Films with (110) faces: density of states near the Fermi level and work function

The table below lists the density of states near the Fermi level and work function of 9 films with (110) faces, all calculated with PBE in VASP. The geometry of each crystal comes from an earlier relaxation with LDA, which is a different method from the one used here.

```
crystal	crystal structure	film	DOS within 0.2 eV of the Fermi level (states/eV per atom)	work function (eV)
TiCu(110)	P4/mmm	7.4 Å	1.51	3.844
Ti2Ag(110)	I4/mmm	12.1 Å	1.33	3.856
MnFe2Ni(110)	P4/mmm	3.4 Å	1.28	4.535
NbAlRu2(110)	P4/mmm	4.3 Å	0.91	4.511
AlRu(110)	CsCl type	12.5 Å	0.89	4.703
CoNiSiGe(110)	P4mm	6.6 Å	0.66	4.665
Au(110)	fcc	22.9 Å	0.30	4.973
HfC(110)	rock salt	6.5 Å	0.25	3.266
LiInO(110)	P4/mmm	4.1 Å	0.19	3.741
```

Of all the crystals in the table, TiCu(110) has the highest density of states near the Fermi level, 1.51 states/eV per atom, and LiInO(110) the lowest, 0.19 states/eV per atom. The work function and the density of states near the Fermi level do not appear to be related in any clear way for these crystals.